**Maximum zone-centre phonon frequency without LO shift, minimum optical phonon frequency and mean nearest-neighbour distance for a set of crystals of space group P-4m2**

Below are 10 crystals of space group P-4m2 with their maximum zone-centre phonon frequency without LO shift, minimum optical phonon frequency and mean nearest-neighbour distance. The values come from PET-OMat-S calculations run in UPET.

```
crystal,"max. phonon at Γ, no LO shift (cm⁻¹)",min. optical phonon at Γ (cm⁻¹),mean nearest-neighbour distance (Å)
BiSbO4,540.20,-188.3,2.20
HfVS4,379.73,-93.9,2.45
Sn2NCl,400.86,-44.6,2.40
NaCdCuTe2,223.79,31.3,2.86
InCuSe2,197.65,50.3,2.50
V2AgSb3,227.73,65.2,2.80
CdCuS2,281.33,70.3,2.35
TiPt2Mo5,311.72,79.4,2.56
MnCoNi3Pt3,237.79,86.3,2.59
Mn3Al2Co3,362.48,130.8,2.55
```

- The mean nearest-neighbour distance is largest for NaCdCuTe2, at 2.86 Å, and smallest for BiSbO4, at 2.20 Å.
- The maximum zone-centre phonon frequency without LO shift mostly runs against the mean nearest-neighbour distance. A larger mean nearest-neighbour distance usually comes with a lower maximum zone-centre phonon frequency without LO shift.
- Not every crystal fits. MnCoNi3Pt3 has the larger mean nearest-neighbour distance (2.59 Å, against 2.50 Å for InCuSe2) but the higher maximum zone-centre phonon frequency without LO shift (237.79 cm⁻¹, against 197.65 cm⁻¹).

The table lists phonon frequencies. Any negative entry marks an imaginary frequency, and so a structure that is not stable in this form.